### Crystals of space group R3m compared by density and mean nearest-neighbour distance

Below are density and mean nearest-neighbour distance of 17 crystals of space group R3m. None of the values is measured. They were computed in CP2K with PBE. Unlike the other columns, the mean atomic mass is taken from the formula.

| crystal | density (g/cm³) | mean atomic mass (u) | mean nearest-neighbour distance (Å) |
|---|---|---|---|
| NaCoO2 | 4.78 | 28.48 | 2.057 |
| Ga2CS | 4.56 | 45.88 | 2.090 |
| ZrTiC | 5.47 | 50.37 | 2.190 |
| Si3Ge3Pb2C2 | 5.95 | 74.06 | 2.214 |
| ZrHfNO | 10.37 | 74.93 | 2.222 |
| AlIn4As3N2 | 5.40 | 73.90 | 2.369 |
| Si7Sn | 2.96 | 39.41 | 2.388 |
| Al2SbP | 3.38 | 51.67 | 2.472 |
| Ge4Sn | 5.13 | 81.85 | 2.536 |
| GaIn3As2P2 | 4.85 | 78.25 | 2.544 |
| AlIn4Sb2As3 | 5.06 | 95.45 | 2.665 |
| In2SbAs | 5.32 | 106.58 | 2.735 |
| InAuTe2 | 6.71 | 141.75 | 2.804 |
| ScAlBi2 | 5.59 | 122.47 | 2.830 |
| Hg2BiCl | 6.95 | 161.40 | 2.897 |
| Hg2BiBr | 7.12 | 172.52 | 2.933 |
| Hg2BiI | 7.12 | 184.26 | 2.960 |

No crystal here exceeds ZrHfNO in density, at 10.37 g/cm³. None falls below Si7Sn, at 2.96 g/cm³. The mean atomic mass and the density tend to rise together. Crystals with a higher mean atomic mass mostly have a higher density.

Compare GaIn3As2P2 with ZrTiC. The mean atomic mass of GaIn3As2P2 is higher, at 78.25 u against 50.37 u. The density of GaIn3As2P2 is lower, at 4.85 g/cm³ against 5.47 g/cm³. This breaks the trend. GaIn3As2P2 is less dense than ZrTiC. This holds despite its heavier atoms. The volume per atom of GaIn3As2P2 is 26.8 Å³. For ZrTiC it is 15.3 Å³. Since density is mean atomic mass divided by volume per atom, this explains the result. Compare ZrHfNO and AlIn4As3N2. Their mean atomic masses are 74.93 u and 73.90 u, nearly equal. Their densities are 10.37 g/cm³ and 5.40 g/cm³, clearly apart.